# Minimum direct gaps of crystals that contain aluminium

Here we list minimum direct gaps for 10 crystals that contain aluminium. The calculations used EV93 and were run in VASP 6.6.1. Structure relaxation was done with r2SCAN prior to the calculations listed here. The mean atomic mass is given by the formula of each crystal. It is not a result of the calculations.

| crystal | minimum direct gap (eV) | mean atomic mass (u) |
|---|---|---|
| GaAl3N4 (R-3m) | 4.25 | 26 |
| Al2CuAgO4 (P-6m2) | 2.02 | 36 |
| AlAgO2 (P3m1) | 2.10 | 42 |
| AlGaCu2S4 (I-4) | 1.70 | 44 |
| AlAgS2 (P3m1) | 2.33 | 50 |
| Al2GeSe (I-42d) | 1.79 | 51 |
| MgAl2Se4 (I-42m) | 2.78 | 56 |
| AlAgSe2 (P3m1) | 1.51 | 73 |
| AlGaAu2S4 (I-4) | 0.94 | 77 |
| AlAgTe2 (P3m1) | 0.76 | 98 |

Sorting by minimum direct gap roughly reverses the order by mean atomic mass. Crystals with a larger minimum direct gap mostly have a lower mean atomic mass. MgAl2Se4 is an exception. Its minimum direct gap is larger than that of Al2CuAgO4 (2.78 eV against 2.02 eV). Yet its mean atomic mass is higher: 56 u against 36 u. Down the group, the minimum direct gap shows no steady trend: AlAgO2 2.10 eV, AlAgS2 2.33 eV, AlAgSe2 1.51 eV, AlAgTe2 0.76 eV.